### Calculated substitution energy and change in volume per atom for chlorine-doped crystals that contain selenium

For 8 chlorine-doped crystals that contain selenium, the table gives the substitution energy and change in volume per atom calculated with PET-OMat-S+D3(BJ) in UPET.

```
crystal	crystal structure	defect	substitution energy (eV)	change in volume (%)
K3SbSe4	R3c	Cl-doped, cell of 32 atoms	-1.5	-0.13
TiSn2Se5S	P3m1	Cl-doped, cell of 36 atoms	-1.0	-0.47
ZrHfSe4	P-3m1	Cl-doped, cell of 36 atoms	-0.8	-0.54
BiSb3Te5Se	R3m	Cl-doped, cell of 40 atoms	-0.7	0.60
ZnHgSeS	Pmm2	Cl-doped, cell of 32 atoms	-0.6	0.54
BiSe	P-3m1	Cl-doped, cell of 36 atoms	-0.4	0.34
Se	P3_221	Cl-doped, cell of 27 atoms	-0.2	-1.16
W4Se3S5	P3m1	Cl-doped, cell of 36 atoms	0.8	0.28
```

In these data, change in volume per atom and substitution energy do not appear to be related in any clear way. The largest change in volume per atom in the table belongs to Cl-doped BiSb3Te5Se (0.60 %), the smallest to Cl-doped Se (-1.16 %).